Calculation of entropy at 298 K, mean nearest-neighbour distance, Young's modulus and Poisson's ratio for crystals that contain yttrium

Listed below are the entropy at 298 K, mean nearest-neighbour distance, Young's modulus and Poisson's ratio of 10 crystals that contain yttrium. All values were calculated at the PBEsol level, with Quantum ESPRESSO used throughout.

```
crystal	entropy at 298 K (J/(K·mol of atoms))	mean nearest-neighbour distance (Å)	Young's modulus (GPa)	Poisson's ratio
LaY (P4/mmm)	50	3.567	51.7	0.25
Y3Mg2Tl (P-3m1)	41	3.170	71.7	0.27
YTlS2 (R-3m)	39	2.837	74.3	0.26
Y4SeS3 (Pm-3m)	32	2.759	114.5	0.31
YInCu2 (Heusler)	40	2.825	114.8	0.31
NaYO2 (R-3m)	22	2.337	138.5	0.24
Y2AsP (P4/mmm)	30	2.838	144.1	0.22
YSc2N3 (P-3m1)	17	2.285	352.2	0.20
YTi3N4 (Pm-3m)	18	2.194	416.5	0.22
YZrB4 (Pmmm)	13	2.080	455.9	0.14
```

The largest mean nearest-neighbour distance in the table is found for LaY (3.567 Å), and the smallest for YZrB4 (2.080 Å). Where the mean nearest-neighbour distance is larger, the entropy at 298 K is mostly higher too. A departure from this tendency is seen for Y2AsP and YInCu2. Although the mean nearest-neighbour distance of Y2AsP (2.838 Å) is larger than that of YInCu2 (2.825 Å), its entropy at 298 K is lower, at 30 J/(K·mol of atoms) against 40 J/(K·mol of atoms).